Worked example: minimum direct gap and lattice parameter a of crystals of space group F-43m that contain hydrogen

Let us work through a set of 6 crystals of space group F-43m that contain hydrogen. Their minimum direct gap and lattice parameter a were calculated with Quantum ESPRESSO at the PBEsol level and are listed below.

```
crystal,minimum direct gap (eV),a (Å)
BaCdFeH6,1.5,7.2366
BaZnFeH6,1.5,7.1222
BaCaFeH6,1.3,7.4182
BaSrFeH6,1.2,7.5747
SrMgFeH6,1.4,6.8983
MgFePbH6,0.5,6.9057
```

The lattice parameter a and the minimum direct gap do not seem to follow each other here in any clear way. If we sort by lattice parameter a, BaSrFeH6 comes out on top with 7.5747 Å and SrMgFeH6 ends up last with 6.8983 Å. These calculations say nothing about whether each crystal can be made, and a few exist only on paper.